**Outward shift of the neighbours and maximum shift of a host atom of point defects in crystals that contain manganese from calculation**

Here you find 13 point defects in crystals that contain manganese with their outward shift of the neighbours and maximum shift of a host atom, each calculated with PET-OMat-S in UPET.

```
crystal	crystal structure	defect	mean outward shift of neighbours (Å)	max. shift of a host atom (Å)
MnGa2S4	I-4	Ga vacancy (site 2 of 2), cell of 34 atoms	-0.35	0.58
Mn2NiO3	P-3m1	Mn vacancy, cell of 47 atoms	0.16	0.31
MnP	Pnma	P-on-Mn antisite, cell of 32 atoms	0.13	0.22
MnBi2Te4	–	Te vacancy (next to 3 Bi), sheet, cell of 27 atoms	-0.13	0.16
MnPd2	Pnma	Mn-on-Pd antisite (site 1 of 2), cell of 24 atoms	0.00	0.16
MgMnCr4Se8	F-43m	Cr vacancy, cell of 27 atoms	0.10	0.12
MnBiSbTe4	–	Te vacancy (next to 3 Sb), sheet, cell of 27 atoms	-0.08	0.10
LaMn2Si2	I4/mmm	Si-on-Mn antisite, cell of 25 atoms	0.10	0.10
MnAlCu2	Heusler	Cu vacancy, cell of 31 atoms	-0.07	0.08
TaNbMn4	F-43m	Mn-on-Nb antisite, cell of 24 atoms	-0.05	0.08
MnFe3	P4/mmm	Fe vacancy (next to 8 Fe), cell of 31 atoms	-0.07	0.07
MnNi	CsCl type	Ni-on-Mn antisite, cell of 32 atoms	0.02	0.05
MnFe2Co6Si3	I4/mmm	Fe-on-Si antisite (site 1 of 2), cell of 24 atoms	0.01	0.02
```

The maximum shift of a host atom is largest for the Ga vacancy in MnGa2S4, at 0.58 Å, and smallest for the Fe-on-Si antisite in MnFe2Co6Si3, at 0.02 Å. The maximum shift of a host atom and the outward shift of the neighbours show no clear relation in this table.